Here we look at 13 crystals of space group C2/m. For each one, the density, mean nearest-neighbour distance and formation energy were calculated with PBEsol, using VASP 6.6.1.

| crystal | density (g/cm³) | mean nearest-neighbour distance (Å) | formation energy (eV/atom) |
|---|---|---|---|
| Ca2CdC3N6 | 3.1 | 1.53 | -0.622 |
| AlInCu2O4 | 5.9 | 1.89 | -1.617 |
| La2V2O9 | 5.1 | 1.91 | -2.577 |
| RbKTa2O6 | 6.0 | 2.07 | -2.705 |
| Hf2Ti2VN5 | 9.5 | 2.08 | -1.795 |
| Zr4W3N7 | 10.9 | 2.15 | -1.160 |
| FeCoSi4 | 5.0 | 2.30 | -0.484 |
| Al3Cu3Ir2 | 10.5 | 2.46 | -0.417 |
| In2Au3Sn | 12.5 | 2.74 | -0.103 |
| BiTeS | 6.9 | 2.75 | -0.232 |
| ZrPdTe4 | 7.4 | 2.76 | -0.500 |
| Al4Ag | 4.4 | 2.81 | -0.022 |
| Sn2Pb2Te3Se | 7.5 | 3.08 | -0.362 |

There is a tendency here: the larger the mean nearest-neighbour distance, the higher the formation energy. It does not hold for every pair. Compare RbKTa2O6 with Ca2CdC3N6. Although RbKTa2O6 has the larger mean nearest-neighbour distance of the two (2.07 Å and 1.53 Å), its formation energy of -2.705 eV/atom is lower than the -0.622 eV/atom of Ca2CdC3N6. Comparing ZrPdTe4 with Al3Cu3Ir2 gives another counter-example. Of the two, ZrPdTe4 has the larger mean nearest-neighbour distance, 2.76 Å rather than 2.46 Å, and yet the formation energy of ZrPdTe4, -0.500 eV/atom, is lower than the -0.417 eV/atom found for Al3Cu3Ir2. Among the crystals in the table, 3 contain oxygen. Their mean formation energy is -2.300 eV/atom, whereas the mean for the others is -0.570 eV/atom. The highest formation energy in this table is that of Al4Ag, -0.022 eV/atom, while the lowest is that of RbKTa2O6, -2.705 eV/atom.

A calculation like this says nothing about whether all of these crystals can be made. Some exist only on paper.